Films with (001) faces: density of states near the Fermi level, work function and mean nearest-neighbour distance

Below are the density of states near the Fermi level, work function and mean nearest-neighbour distance of 7 films with (001) faces. None of these values is measured: each was calculated with LDA, using GPAW.

| crystal | crystal structure | film | DOS within 0.2 eV of the Fermi level (states/eV per atom) | work function (eV) | mean nearest-neighbour distance (Å) |
|---|---|---|---|---|---|
| Pt(001) | fcc | 11.7 Å | 1.82 | 6.017 | 2.72 |
| SeS(001) | P4/mmm | 13.7 Å | 0.42 | 5.325 | 2.58 |
| PtGe(001) | Pnma | 9.1 Å | 0.45 | 4.942 | 2.47 |
| Hf3Nb2Ge10(001) | – | 9 Å, Nb at the surface | 0.36 | 4.584 | 2.60 |
| Be3Cu(001) | C2/m | 6.4 Å | 0.15 | 4.378 | 2.14 |
| Nb2V3Si10(001) | – | 10 Å, Nb at the surface | 0.64 | 3.967 | 2.47 |
| TiN(001) | rock salt | 4.2 Å | 0.54 | 3.069 | 2.03 |

There is a general tendency for the mean nearest-neighbour distance to rise with the work function: a larger work function mostly goes with a larger mean nearest-neighbour distance. Compare SeS(001) with Hf3Nb2Ge10(001): SeS(001) has the larger work function (5.325 eV against 4.584 eV) but the smaller mean nearest-neighbour distance (2.58 Å against 2.60 Å). At the top of the range for mean nearest-neighbour distance is Pt(001), with 2.72 Å. At the bottom is TiN(001), with 2.03 Å.